The calculations used PBE+U in VASP and cover 12 crystals of space group Cmc2_1 that contain oxygen. For each, the table gives the volume per atom, formation energy and maximum atomic spin moment.

<table>
<tr><th>crystal</th><th>volume per atom (Å³)</th><th>formation energy (eV/atom)</th><th>max. spin moment of an atom (μB)</th></tr>
<tr><td>Ca2MgV2O7</td><td>11.54</td><td>-2.87</td><td>1.0</td></tr>
<tr><td>V2SnO5</td><td>11.40</td><td>-2.24</td><td>1.9</td></tr>
<tr><td>MgNb2V2O9</td><td>11.28</td><td>-2.81</td><td>1.9</td></tr>
<tr><td>V2SiO5</td><td>11.03</td><td>-2.70</td><td>1.9</td></tr>
<tr><td>V2GeO5</td><td>11.26</td><td>-2.26</td><td>1.9</td></tr>
<tr><td>SrV2O4</td><td>15.48</td><td>-2.60</td><td>1.9</td></tr>
<tr><td>La3NiO6</td><td>15.92</td><td>-3.15</td><td>2.0</td></tr>
<tr><td>ScCrInO5</td><td>13.08</td><td>-2.55</td><td>2.2</td></tr>
<tr><td>Na3Li5MnO6</td><td>12.14</td><td>-1.86</td><td>3.0</td></tr>
<tr><td>VCoO3F</td><td>11.10</td><td>-2.04</td><td>3.0</td></tr>
<tr><td>V3MnNi2O9</td><td>10.57</td><td>-1.98</td><td>3.9</td></tr>
<tr><td>Cd2FeAsO6</td><td>13.93</td><td>-1.50</td><td>4.2</td></tr>
</table>

The maximum atomic spin moment mostly increases with the formation energy, so a higher formation energy usually means a larger maximum atomic spin moment. A departure from this pattern appears for V2SnO5 and La3NiO6. The formation energy is higher for V2SnO5 (-2.24 eV/atom) than for La3NiO6 (-3.15 eV/atom), yet the maximum atomic spin moment is smaller for V2SnO5 (1.9 μB) than for La3NiO6 (2.0 μB). In the series V2SiO5 -2.70 eV/atom, V2GeO5 -2.26 eV/atom, V2SnO5 -2.24 eV/atom, one element moves down a group of the periodic table, and the formation energy rises at each step.